# Calculated maximum gap near the Fermi level, change in volume per atom and distance to the site's neighbours of point defects in crystals that contain arsenic

For 12 point defects in crystals that contain arsenic we calculated the maximum gap near the Fermi level, change in volume per atom and distance to the site's neighbours with PBE, using VASP. The results are collected in the table below.

```
crystal	crystal structure	defect	max. gap near the Fermi level (eV)	change in volume (%)	mean distance to neighbours (Å)
AlIn2AsP2	P3m1	Se-doped, cell of 24 atoms	0.25	2.5	2.707
Al3Sb2As	P3m1	Te-doped, cell of 36 atoms	0.26	0.6	2.761
RbLaAl2As2	Pm	Sb-doped, cell of 24 atoms	0.30	1.2	2.851
Ga4AsP3	R-3m	Si-doped, cell of 32 atoms	0.32	-0.5	2.386
Al3Ga2SbAs4	R3m	Zn-doped, cell of 30 atoms	0.37	-0.4	2.491
AlGa2As3	C222	Sb-doped, cell of 24 atoms	0.45	2.1	2.625
AlInAs2	P-4m2	6.25% Si	0.46	-0.1	2.519
AlInAsP	Pmm2	12.5% S, −1.5% biaxial strain in the (001) plane	0.71	0.8	2.566
Al3As2P	P3m1	Ge-doped, cell of 24 atoms	0.72	0.4	2.497
Al5Sb2As2P	Cm	Si-doped, cell of 30 atoms	0.83	-0.1	2.447
BAs	wurtzite	Te-doped, cell of 36 atoms	1.04	1.8	2.248
Al3AsP2	Cm	12.5% S	1.31	-0.5	2.465
```

Values of the distance to the site's neighbours range from 2.248 Å for Te-doped BAs to 2.851 Å for Sb-doped RbLaAl2As2. In general, the maximum gap near the Fermi level tends to be smaller where the distance to the site's neighbours is larger.

This tendency is not without exceptions. AlInAsP with 12.5% S has a larger distance to the site's neighbours than Si-doped Ga4AsP3 (2.566 Å against 2.386 Å), yet its maximum gap near the Fermi level is larger (0.71 eV against 0.32 eV). Sb-doped RbLaAl2As2 also departs from the trend when compared with Se-doped AlIn2AsP2, as it combines a larger distance to the site's neighbours (2.851 Å versus 2.707 Å) with a larger maximum gap near the Fermi level (0.30 eV versus 0.25 eV). Although their distances to the site's neighbours are nearly equal, at 2.447 Å for Si-doped Al5Sb2As2P and 2.465 Å for Al3AsP2 with 12.5% S, the two crystals differ markedly in maximum gap near the Fermi level: 0.83 eV against 1.31 eV.